The table lists the band gap on the k-point mesh and lattice parameter c of 8 crystals of space group P-6c2 that contain fluorine, calculated with PBE+U in VASP 6.6.1. Gaps under 0.1 eV are given as zero.

```
crystal	gap on the k-point mesh (eV)	c (Å)
KMnZn3F9	2.7	11.68
CsBe3NiF9	6.3	9.81
RbMnHg3F9	0.8	13.40
NaZn3FeF9	1.6	12.29
RbZn3FeF9	1.9	11.28
CsZn3CoF9	2.7	11.13
NaMnBe3F9	5.0	9.85
KZn3FeF9	1.9	11.43
```

Highest value of lattice parameter c: RbMnHg3F9, 13.40 Å. Lowest value: CsBe3NiF9, 9.81 Å. Crystals with a larger band gap on the k-point mesh mostly have a smaller lattice parameter c. An exception: KMnZn3F9, with a larger band gap on the k-point mesh than RbZn3FeF9 (2.7 eV against 1.9 eV), has a lattice parameter c of 11.68 Å, which is larger than the 11.28 Å of RbZn3FeF9.